### Calculated minimum direct gap, ionisation energy and electron affinity of films that contain selenium

Here we have 8 films that contain selenium. For each one, the minimum direct gap, ionisation energy and electron affinity were calculated with PBEsol+D3 in GPAW. The structures were relaxed beforehand. That was done with r2SCAN.

| crystal | crystal structure | film | minimum direct gap (eV) | ionisation energy (eV) | electron affinity (eV) |
|---|---|---|---|---|---|
| GaAgSe2(110) | I-42d | 4.2 Å | 2.474 | 6.1 | 3.78 |
| MgSe(11-20) | wurtzite | 6.3 Å | 2.780 | 6.0 | 3.27 |
| Cd5SeS4(100) | Imm2 | 8.3 Å | 1.604 | 6.0 | 4.41 |
| BeCd4Te3Se2(010) | Cm | 8.7 Å | 1.616 | 5.5 | 3.93 |
| MgCd2Te2Se(11-20) | P3m1 | 6.7 Å | 1.820 | 5.5 | 3.69 |
| ZnHgTeSe(11-20) | R3m | 8.6 Å | 1.128 | 5.3 | 4.14 |
| Mg5Te3Se2(100) | C2/m | 9.2 Å | 1.563 | 5.2 | 3.66 |
| NaInSe2(11-20) | R-3m | 9.9 Å | 0.976 | 4.9 | 3.97 |

Now compare the ionisation energy with the minimum direct gap. Crystals whose ionisation energy is higher mostly have a larger minimum direct gap too. This is a tendency, not a strict rule. Cd5SeS4(100) and MgCd2Te2Se(11-20) break the pattern. The ionisation energy of Cd5SeS4(100) is higher: 6.0 eV against 5.5 eV. But its minimum direct gap is smaller: 1.604 eV against 1.820 eV. In the table, MgSe(11-20) has the largest minimum direct gap. That value is 2.780 eV. At the other end sits NaInSe2(11-20), with 0.976 eV.